Point defects in crystals that contain gallium compared by maximum gap near the Fermi level and maximum atomic spin moment

We calculated the maximum gap near the Fermi level and maximum atomic spin moment of 11 point defects in crystals that contain gallium with revTPSS, using VASP 6.6.1, and collected the results in the table below. The geometries come from an earlier relaxation with PBEsol.

```json
[
  {"crystal": "SrLaGaO4", "crystal structure": "I4mm", "defect": "Zn-doped, cell of 35 atoms", "max. gap near the Fermi level (eV)": 2.69, "max. spin moment of an atom (μB)": 0.137},
  {"crystal": "Al3GaB2N6", "crystal structure": "P31m", "defect": "25% Hg", "max. gap near the Fermi level (eV)": 2.01, "max. spin moment of an atom (μB)": 0.175},
  {"crystal": "GaAlN2", "crystal structure": "Pmc2_1", "defect": "Hg-doped, cell of 32 atoms", "max. gap near the Fermi level (eV)": 2.10, "max. spin moment of an atom (μB)": 0.188},
  {"crystal": "GaAl3N4", "crystal structure": "P-43m", "defect": "C-doped, cell of 32 atoms", "max. gap near the Fermi level (eV)": 2.47, "max. spin moment of an atom (μB)": 0.257},
  {"crystal": "LiGaSe2", "crystal structure": "Pna2_1", "defect": "Br-doped, cell of 32 atoms", "max. gap near the Fermi level (eV)": 1.76, "max. spin moment of an atom (μB)": 0.262},
  {"crystal": "ScAl6GaN8", "crystal structure": "C2/m", "defect": "N vacancy (next to 4 Al, 1 Ga and 1 Sc), cell of 47 atoms", "max. gap near the Fermi level (eV)": 1.86, "max. spin moment of an atom (μB)": 0.315},
  {"crystal": "Al3GaO6", "crystal structure": "R3", "defect": "Al vacancy (site 3 of 3), cell of 39 atoms", "max. gap near the Fermi level (eV)": 4.52, "max. spin moment of an atom (μB)": 0.365},
  {"crystal": "Sc2AlGaO6", "crystal structure": "R3", "defect": "Al vacancy, cell of 39 atoms", "max. gap near the Fermi level (eV)": 4.16, "max. spin moment of an atom (μB)": 0.378},
  {"crystal": "Al4GaInN6", "crystal structure": "Cm", "defect": "Al vacancy (site 4 of 4), cell of 35 atoms", "max. gap near the Fermi level (eV)": 1.31, "max. spin moment of an atom (μB)": 0.441},
  {"crystal": "V3Ga3N8", "crystal structure": "Pm", "defect": "H interstitial, cell of 29 atoms", "max. gap near the Fermi level (eV)": 0.69, "max. spin moment of an atom (μB)": 0.509},
  {"crystal": "AlGa3O6", "crystal structure": "Cm", "defect": "Ga vacancy (site 3 of 3), cell of 29 atoms", "max. gap near the Fermi level (eV)": 2.37, "max. spin moment of an atom (μB)": 0.635}
]
```

The maximum gap near the Fermi level and the maximum atomic spin moment appear unrelated in this table, at least in any clear way. Looking at the maximum atomic spin moment, the Ga vacancy in AlGa3O6 comes out on top with 0.635 μB, and Zn-doped SrLaGaO4 comes last with 0.137 μB.